A table of volume per atom, density, shear modulus and bulk modulus for crystals of space group R3m

Calculations with PET-MAD-S 1.6+D3(BJ), carried out in UPET, give the volume per atom, density, shear modulus and bulk modulus of the 7 crystals of space group R3m listed below.

<table>
<tr><th>crystal</th><th>volume per atom (Å³)</th><th>density (g/cm³)</th><th>shear modulus (GPa)</th><th>bulk modulus (GPa)</th></tr>
<tr><td>NaGaTeS</td><td>28.912</td><td>3.62</td><td>6.21</td><td>29</td></tr>
<tr><td>KGaTeS</td><td>33.747</td><td>3.30</td><td>15.96</td><td>28</td></tr>
<tr><td>LiGaTeS</td><td>24.480</td><td>4.01</td><td>16.23</td><td>36</td></tr>
<tr><td>Bi4Te5Se</td><td>33.869</td><td>7.61</td><td>16.26</td><td>30</td></tr>
<tr><td>Bi4TeSe5</td><td>29.733</td><td>7.59</td><td>18.91</td><td>35</td></tr>
<tr><td>Al7Sb4P3</td><td>25.060</td><td>3.64</td><td>33.26</td><td>63</td></tr>
<tr><td>Al2Ga5As5P2</td><td>21.752</td><td>4.58</td><td>42.74</td><td>71</td></tr>
</table>

Of all the entries, Al2Ga5As5P2 reaches the highest shear modulus and NaGaTeS the lowest shear modulus, at 42.74 GPa and 6.21 GPa respectively. In most cases, a crystal with a higher bulk modulus also has a higher shear modulus. Against this trend, NaGaTeS has a higher bulk modulus than KGaTeS (29 GPa and 28 GPa), but a shear modulus that is lower, 6.21 GPa as opposed to 15.96 GPa.